We calculated the maximum atomic spin moment, distance to the site's neighbours, change in volume per atom and density of states near the Fermi level of 7 point defects in crystals that contain tellurium with PBEsol in the unnamed plane-wave code, and the table collects the results.

```
crystal	crystal structure	defect	max. spin moment of an atom (μB)	mean distance to neighbours (Å)	change in volume (%)	DOS within 0.4 eV of the Fermi level (states/eV per atom)
MnTe2	Pa-3	Bi-doped, cell of 24 atoms	3.3	2.84	12.21	0.811
CrIn2TeO8	Cmmm	Br-doped, cell of 24 atoms	2.1	2.32	5.32	0.196
Mn2CrTe3	C2/m	Li-doped, cell of 24 atoms	3.8	2.85	0.86	0.559
MnTe	NiAs type	Li-doped, cell of 36 atoms	3.9	2.88	0.38	0.432
MnGaCu2Te4	I-4	Ge-doped, cell of 32 atoms	3.8	2.66	0.38	0.295
MnCoTeC	Pmn2_1	N-doped, cell of 32 atoms	2.0	1.93	-0.23	0.618
InTe	rock salt	Fe-doped, cell of 32 atoms	2.7	2.75	-1.86	0.457
```

A larger maximum atomic spin moment tends to go with a larger distance to the site's neighbours in this table. The tendency does not hold for Ge-doped MnGaCu2Te4 and Bi-doped MnTe2. Although Ge-doped MnGaCu2Te4 has the larger maximum atomic spin moment, 3.8 μB compared with 3.3 μB, its distance to the site's neighbours of 2.66 Å is smaller than the 2.84 Å of Bi-doped MnTe2. Li-doped MnTe has the largest maximum atomic spin moment in the table, 3.9 μB, and N-doped MnCoTeC the smallest, 2.0 μB.